For 11 single layers, we calculated the ionisation energy and net spin moment per atom with rev-vdW-DF2 in VASP, and the results are gathered in the table below.

```
crystal   ionisation energy (eV)  net moment per atom (μB)
V2NiO6                      6.54                       0.2
MnH2O2                      2.14                       1.0
NiCl2                       6.65                       0.7
NiI2                        5.28                       0.7
MnI2                        5.52                       1.7
Na2ReI6                     6.19                       0.3
Cu2ReBr6                    5.76                       0.3
CrBrO                       5.41                       1.0
CrPS4                       5.86                       0.5
Ag2ReCl6                    6.39                       0.3
TiNiCl6                     7.02                       0.2
```

TiNiCl6 has the highest ionisation energy of the table, 7.02 eV. At the other end is MnH2O2, with 2.14 eV. There is a general tendency for the ionisation energy to be lower in crystals whose net spin moment per atom is larger. Not every pair follows this. Although NiCl2 has a larger net spin moment per atom than Cu2ReBr6 (0.7 μB against 0.3 μB), its ionisation energy is higher (6.65 eV against 5.76 eV). Averaged over the 3 crystals that contain oxygen, the ionisation energy is 4.70 eV, compared with 6.08 eV for the remaining crystals.